Films with (001) faces, calculated electron affinity, minimum direct gap and ionisation energy

The table lists the electron affinity, minimum direct gap and ionisation energy of 11 films with (001) faces, calculated with r2SCAN in VASP. All calculations use structures relaxed earlier with PBEsol.

```
crystal          crystal structure                    film  electron affinity (eV)  minimum direct gap (eV)  ionisation energy (eV)
AlPO4(001)                    P2_1                   4.5 Å                   2.310                    6.396                    8.71
NaBr(001)                rock salt                  11.9 Å                   1.569                    5.134                    6.70
ZrO2(001)                   rutile                   6.5 Å                   2.261                    4.583                    6.76
NbGaO4(001)                   C2/m                   6.3 Å                   2.970                    4.293                    7.17
MgO(001)                 rock salt                   4.2 Å                   1.505                    4.012                    5.52
Rb2CaH4(001)                     –  15 Å, H at the surface                   0.538                    3.692                    4.23
NbInO4(001)                   P2/c                  10.3 Å                   3.846                    3.190                    7.03
ZnO(001)                 rock salt                  17.1 Å                   3.862                    2.856                    5.26
TiO2(001)                   rutile                   7.4 Å                   4.020                    2.028                    5.95
Ca3Mo3S4O8(001)                  –   8 Å, S at the surface                   4.879                    1.898                    6.78
PbS(001)                 rock salt                   8.9 Å                   3.324                    1.176                    4.50
```

Of these crystals, AlPO4(001) has the largest minimum direct gap, at 6.396 eV, and PbS(001) the smallest minimum direct gap, at 1.176 eV. The electron affinity mostly falls as the minimum direct gap rises, being smaller in crystals whose minimum direct gap is larger. Against this, AlPO4(001) has a larger minimum direct gap than Rb2CaH4(001) (6.396 eV against 3.692 eV) but a larger electron affinity (2.310 eV against 0.538 eV).